Using UPET, the longitudinal speed of sound, bulk modulus and transverse speed of sound were calculated at the PET-OMat-S level for 12 crystals that contain bismuth, and the values are summarised in the following table. These calculations cannot establish whether every crystal considered here can actually be synthesised. Some are known only as hypothetical structures.

| crystal | longitudinal speed of sound (km/s) | bulk modulus (GPa) | transverse speed of sound (km/s) |
|---|---|---|---|
| Li4Mg3Bi (Im-3m) | 4.0 | 28.4 | 2.3 |
| GeBiSbTe4 (C2/m) | 2.5 | 30.7 | 1.2 |
| NaBiSe2 (Imma) | 3.3 | 34.9 | 1.9 |
| CuAgSnBi (P3m1) | 2.9 | 54.9 | 1.3 |
| VCrBi2 (P-3m1) | 3.5 | 71.6 | 1.8 |
| Cu2SnBi (P-6m2) | 3.5 | 72.8 | 1.7 |
| LaInRh2Bi (I4mm) | 3.3 | 79.4 | 1.4 |
| NbGaBi (Cc) | 3.9 | 86.9 | 2.1 |
| B8BiSb3As4 (I-4m2) | 6.1 | 105.3 | 3.8 |
| NbSiBi (P4/nmm) | 4.8 | 110.3 | 2.9 |
| InBi2N3 (P-3m1) | 4.5 | 136.9 | 2.3 |
| LuV2BiO8 (I-4) | 5.5 | 138.1 | 2.8 |

Values of the bulk modulus range from 28.4 GPa for Li4Mg3Bi to 138.1 GPa for LuV2BiO8. In general, the bulk modulus tends to be higher where the longitudinal speed of sound is higher. The comparison of Li4Mg3Bi with LaInRh2Bi runs counter to this trend. Although Li4Mg3Bi has the higher longitudinal speed of sound of the two (4.0 km/s against 3.3 km/s), its bulk modulus is lower (28.4 GPa against 79.4 GPa).